Using VASP 6.6.1 with r2SCAN, we calculated the density of states near the Fermi level and change in volume per atom for 13 point defects in crystals that contain calcium. The table shows what came out.

```
crystal   crystal structure                      defect  DOS within 0.4 eV of the Fermi level (states/eV per atom)  change in volume (%)
CaRh2           cubic Laves  Cd-doped, cell of 24 atoms                                                        0.9                -0.898
CaCu5                P6/mmm                      25% Ta                                                        0.5                -3.413
CaPd2Ge2             I4/mmm                      25% Ga                                                        0.5                 0.031
CaPd2Si2             I4/mmm  As-doped, cell of 25 atoms                                                        0.5                 0.859
Ca2Pd3Ge               R-3m                    12.5% Zr                                                        0.4                -1.268
CaPd2           cubic Laves                    12.5% Na                                                        0.4                -0.734
CaSnPb2              P4/mmm                      25% Sr                                                        0.4                 1.310
CaRhO3                 Cmcm                     8.33% N                                                        0.4                -0.056
Ca2GeSn                Amm2                      25% In                                                        0.3                 0.356
Ca2N                   R-3m                     8.33% C                                                        0.3                 1.734
Ca2Ge2Sn             P4/mbm                      25% Sb                                                        0.3                 5.822
Ca2Cu6P5             I4/mmm                      20% Te                                                        0.3                12.141
CaSi2                  R-3m  In-doped, cell of 24 atoms                                                        0.1                 3.092
```

Crystals with a higher density of states near the Fermi level mostly have a smaller change in volume per atom. CaPd2Ge2 with 25% Ga and Ca2Pd3Ge with 12.5% Zr go against this. Although CaPd2Ge2 with 25% Ga has the higher density of states near the Fermi level of the two, 0.5 states/eV per atom against 0.4 states/eV per atom, its change in volume per atom is larger, 0.031 % against -1.268 %. Ca2Cu6P5 with 20% Te has the largest change in volume per atom here, 12.141 %, while CaCu5 with 25% Ta has the smallest change in volume per atom, -3.413 %.